Listed below are 11 crystals that contain barium together with their volume per atom, density and band gap, as calculated with PBE using the unnamed plane-wave code. The mean atomic mass in the table is not a calculated result but follows directly from the chemical formula.

| crystal | mean atomic mass (u) | volume per atom (Å³) | density (g/cm³) | band gap (eV) |
|---|---|---|---|---|
| BaPtSb3 (I4mm) | 139.54 | 28.6 | 8.103 | 0.000 |
| BaSr5GaBiO2 (P4/mmm) | 88.61 | 28.5 | 5.159 | 0.000 |
| BaZnGaPt (R3m) | 116.88 | 25.0 | 7.763 | 0.000 |
| Ba4ZrHfNb2O12 (P4/mmm) | 59.84 | 14.5 | 6.852 | 0.000 |
| Ba3TaRu2O9 (P4/mmm) | 62.60 | 13.6 | 7.670 | 0.000 |
| Ba3LaRu2O9 (P6_3/mmc) | 59.80 | 15.6 | 6.364 | 0.000 |
| BaSi2 (P4_332) | 64.50 | 25.6 | 4.182 | 0.000 |
| Ba2HfNbO6 (P4/mmm) | 64.21 | 14.4 | 7.380 | 0.000 |
| BaLaNi2O6 (P4/mmm) | 48.96 | 11.7 | 6.932 | 0.000 |
| BaMgTi2O6 (R3m) | 35.34 | 12.9 | 4.549 | 2.673 |
| BaSrZrSnO6 (F-43m) | 53.09 | 14.5 | 6.086 | 4.021 |

The volume per atom ranges from 11.7 Å³ for BaLaNi2O6 to 28.6 Å³ for BaPtSb3. For most pairs of crystals, the one with the larger volume per atom also has the higher mean atomic mass. One counterexample is Ba3LaRu2O9, whose volume per atom of 15.6 Å³ is larger than that of Ba2HfNbO6 (14.4 Å³). Its mean atomic mass of 59.80 u is nevertheless lower than the 64.21 u found for Ba2HfNbO6. A further exception is BaSrZrSnO6 against Ba3TaRu2O9: its volume per atom is larger (14.5 Å³ against 13.6 Å³), yet its mean atomic mass is lower (53.09 u against 62.60 u). BaPtSb3 and BaSr5GaBiO2 differ little in volume per atom (28.6 Å³ and 28.5 Å³) but markedly in mean atomic mass (139.54 u and 88.61 u).